The longitudinal speed of sound and Young's modulus of 13 crystals that contain tin are listed below. They were computed with MACE, using MACE-MPA-0.

```json
[
  {"crystal": "MnSnSbN", "structure": "P3m1", "longitudinal speed of sound (km/s)": 3.1, "Young's modulus (GPa)": 23},
  {"crystal": "GeSnS4", "structure": "P222_1", "longitudinal speed of sound (km/s)": 3.2, "Young's modulus (GPa)": 29},
  {"crystal": "SiSnSe4", "structure": "P2_1/c", "longitudinal speed of sound (km/s)": 3.4, "Young's modulus (GPa)": 42},
  {"crystal": "Li2MgSnS4", "structure": "Pc", "longitudinal speed of sound (km/s)": 4.7, "Young's modulus (GPa)": 43},
  {"crystal": "ZnSnAsP", "structure": "R3m", "longitudinal speed of sound (km/s)": 4.1, "Young's modulus (GPa)": 58},
  {"crystal": "YPtSn2", "structure": "P4/mmm", "longitudinal speed of sound (km/s)": 3.6, "Young's modulus (GPa)": 78},
  {"crystal": "Si3Sn", "structure": "R-3m", "longitudinal speed of sound (km/s)": 5.6, "Young's modulus (GPa)": 80},
  {"crystal": "Mn3Cu3Sn2", "structure": "Amm2", "longitudinal speed of sound (km/s)": 3.9, "Young's modulus (GPa)": 98},
  {"crystal": "Si6GeSn", "structure": "P-42m", "longitudinal speed of sound (km/s)": 6.3, "Young's modulus (GPa)": 99},
  {"crystal": "Si7Sn", "structure": "P-43m", "longitudinal speed of sound (km/s)": 6.7, "Young's modulus (GPa)": 102},
  {"crystal": "HfGe2SnO8", "structure": "C222", "longitudinal speed of sound (km/s)": 6.1, "Young's modulus (GPa)": 162},
  {"crystal": "Ba4Zr3SnO12", "structure": "P4/mmm", "longitudinal speed of sound (km/s)": 6.4, "Young's modulus (GPa)": 211},
  {"crystal": "Ba4HfTi2SnO12", "structure": "I4/mmm", "longitudinal speed of sound (km/s)": 6.4, "Young's modulus (GPa)": 233}
]
```

The table shows a link between the two properties. A higher longitudinal speed of sound mostly comes with a higher Young's modulus. Li2MgSnS4 and YPtSn2 go against this tendency. The longitudinal speed of sound of Li2MgSnS4 is higher, 4.7 km/s against 3.6 km/s. Yet its Young's modulus is lower, 43 GPa against 78 GPa.